## Computed maximum gap near the Fermi level and maximum atomic spin moment for a set of point defects in crystals that contain oxygen

Below we give the maximum gap near the Fermi level and maximum atomic spin moment for 9 point defects in crystals that contain oxygen, as calculated with r2SCAN+rVV10 in VASP. The crystal structures come from a prior relaxation with r2SCAN.

| crystal | crystal structure | defect | max. gap near the Fermi level (eV) | max. spin moment of an atom (μB) |
|---|---|---|---|---|
| Mn3WO6 | R-3 | Ta-doped, cell of 40 atoms | 1.027 | 4.443 |
| MnCO3 | R-3c | C vacancy, cell of 39 atoms | 1.182 | 4.565 |
| BaSi6N8O | Imm2 | V-doped, cell of 32 atoms | 1.266 | 0.955 |
| MgZnSiO4 | Cm | Si vacancy (site 2 of 2), cell of 27 atoms | 1.520 | 1.279 |
| TaVO5 | Pnma | W-doped, cell of 28 atoms | 2.334 | 0.341 |
| Zr3SiO8 | P-43m | Si vacancy, cell of 47 atoms | 2.889 | 0.683 |
| LuYTa2O8 | C2 | 12.5% F | 3.614 | 0.565 |
| LiIO3 | P6_3 | Cd-doped, cell of 30 atoms | 3.683 | 0.057 |
| Li3TaO4 | I-43m | Mg-doped, cell of 32 atoms | 4.131 | 0.315 |

A larger maximum gap near the Fermi level mostly goes with a smaller maximum atomic spin moment in this set. One exception is the C vacancy in MnCO3: its maximum gap near the Fermi level is larger than that of Ta-doped Mn3WO6 (1.182 eV against 1.027 eV), yet its maximum atomic spin moment is larger (4.565 μB against 4.443 μB).